Here you find 14 crystals of space group P-1 that contain oxygen. For each of them, the lattice parameter b and lattice parameter a were calculated with PET-MAD-S 1.6 in UPET, and the table shows the results.

| crystal | b (Å) | a (Å) |
|---|---|---|
| LuV4AgO12 | 7.10 | 5.65 |
| LuNb4AgO12 | 7.27 | 6.02 |
| Al2SiO5 | 7.13 | 5.58 |
| Ta2NbWO8 | 5.65 | 4.96 |
| LuTa4AgO12 | 6.98 | 5.31 |
| HfSiGeSnO8 | 5.44 | 4.57 |
| LiGaMo2O8 | 7.12 | 6.69 |
| TiNbSbO6 | 5.53 | 4.85 |
| V2GaInO8 | 5.60 | 4.60 |
| Na4SnO4 | 5.86 | 5.85 |
| NaNbH3O | 5.18 | 4.77 |
| TaVCdO6 | 6.90 | 5.15 |
| V2O5 | 6.53 | 4.39 |
| HfWSiGeO8 | 5.41 | 4.62 |

The lattice parameter a ranges from 4.39 Å for V2O5 to 6.69 Å for LiGaMo2O8. Crystals with a larger lattice parameter b tend to have a larger lattice parameter a as well. V2O5 and TiNbSbO6 go against this tendency. The lattice parameter b is 6.53 Å for V2O5 and 5.53 Å for TiNbSbO6, so it is larger for V2O5, but the lattice parameter a of V2O5 is smaller: 4.39 Å compared with 4.85 Å.